This table covers 17 crystals that contain magnesium. It gives their band gap and effective electron mass, calculated with r2SCAN. The program was VASP. The geometries come from an earlier relaxation with LDA. The mean atomic mass is taken directly from the formula.

```json
[
  {"crystal": "Mg2TiO4 (P4_122)", "band gap (eV)": 4.1, "electron mass (mₑ)": 3.4, "mean atomic mass (u)": 22.9},
  {"crystal": "MgTiSnO5 (Cmc2_1)", "band gap (eV)": 3.6, "electron mass (mₑ)": 1.5, "mean atomic mass (u)": 33.9},
  {"crystal": "Mg2TiSn3O10 (Cm)", "band gap (eV)": 3.4, "electron mass (mₑ)": 0.6, "mean atomic mass (u)": 38.3},
  {"crystal": "MgZnF4 (Cmmm)", "band gap (eV)": 5.8, "electron mass (mₑ)": 0.5, "mean atomic mass (u)": 27.6},
  {"crystal": "MgPbSe2 (R3m)", "band gap (eV)": 1.3, "electron mass (mₑ)": 0.5, "mean atomic mass (u)": 97.4},
  {"crystal": "CaMgSi2O6 (C2/c)", "band gap (eV)": 6.1, "electron mass (mₑ)": 0.5, "mean atomic mass (u)": 21.7},
  {"crystal": "MgSiO3 (C2/m)", "band gap (eV)": 5.6, "electron mass (mₑ)": 0.4, "mean atomic mass (u)": 20.1},
  {"crystal": "MgZnSi2O6 (R3)", "band gap (eV)": 5.7, "electron mass (mₑ)": 0.4, "mean atomic mass (u)": 24.2},
  {"crystal": "Mg5CdTe6 (C2)", "band gap (eV)": 0.8, "electron mass (mₑ)": 0.4, "mean atomic mass (u)": 83.3},
  {"crystal": "Mg8S3O5 (C2)", "band gap (eV)": 2.0, "electron mass (mₑ)": 0.4, "mean atomic mass (u)": 23.2},
  {"crystal": "Mg6ZnCdO8 (Cmmm)", "band gap (eV)": 2.6, "electron mass (mₑ)": 0.4, "mean atomic mass (u)": 28.2},
  {"crystal": "Mg6ZnCdS8 (Cmmm)", "band gap (eV)": 1.5, "electron mass (mₑ)": 0.3, "mean atomic mass (u)": 36.3},
  {"crystal": "Mg2ZrSnO6 (P4/mmm)", "band gap (eV)": 1.7, "electron mass (mₑ)": 0.3, "mean atomic mass (u)": 35.5},
  {"crystal": "MgZnSn2O6 (R3)", "band gap (eV)": 2.9, "electron mass (mₑ)": 0.3, "mean atomic mass (u)": 42.3},
  {"crystal": "Mg3ZnSe4 (P4/mmm)", "band gap (eV)": 0.8, "electron mass (mₑ)": 0.3, "mean atomic mass (u)": 56.8},
  {"crystal": "Mg6ZnCdSe8 (Cmmm)", "band gap (eV)": 0.8, "electron mass (mₑ)": 0.3, "mean atomic mass (u)": 59.7},
  {"crystal": "MgZn2CdO4 (Pmm2)", "band gap (eV)": 1.3, "electron mass (mₑ)": 0.2, "mean atomic mass (u)": 41.4}
]
```

One element moves down its group in the series Mg6ZnCdO8 2.6 eV, Mg6ZnCdS8 1.5 eV, Mg6ZnCdSe8 0.8 eV. The band gap decreases at every step. The band gap and the mean atomic mass tend to move in opposite directions. A larger band gap usually comes with a lower mean atomic mass. Compare MgTiSnO5 and Mg8S3O5. The band gap of MgTiSnO5 is larger: 3.6 eV against 2.0 eV. But its mean atomic mass is higher: 33.9 u against 23.2 u. Likewise, the band gap of MgZnF4, 5.8 eV, is larger than that of Mg2TiO4, 4.1 eV. The mean atomic mass of MgZnF4 is higher, however: 27.6 u compared with 22.9 u. Crystals that contain silicon: 3 entries, mean band gap 5.8 eV. All others: mean band gap 2.3 eV.